The densities of states near the Fermi level of crystals of the Cu3Au type, calculated

The table gives densities of states near the Fermi level for 8 crystals of the Cu3Au type, calculated with LAK in VASP. The structures had been relaxed beforehand with PBEsol. The mean atomic mass comes from the formula, not from the calculations.

| crystal | DOS within 0.2 eV of the Fermi level (states/eV per atom) | mean atomic mass (u) |
|---|---|---|
| ScAl3 | 0.3 | 31.5 |
| Zn3Au | 0.2 | 98.3 |
| InAg3 | 0.3 | 109.6 |
| ScIn3 | 0.4 | 97.4 |
| InPt3 | 0.7 | 175.0 |
| ScPd3 | 0.5 | 91.1 |
| AuHg3 | 0.4 | 199.7 |
| Ag3Au | 0.3 | 130.1 |

No clear pattern links the density of states near the Fermi level to the mean atomic mass among these crystals.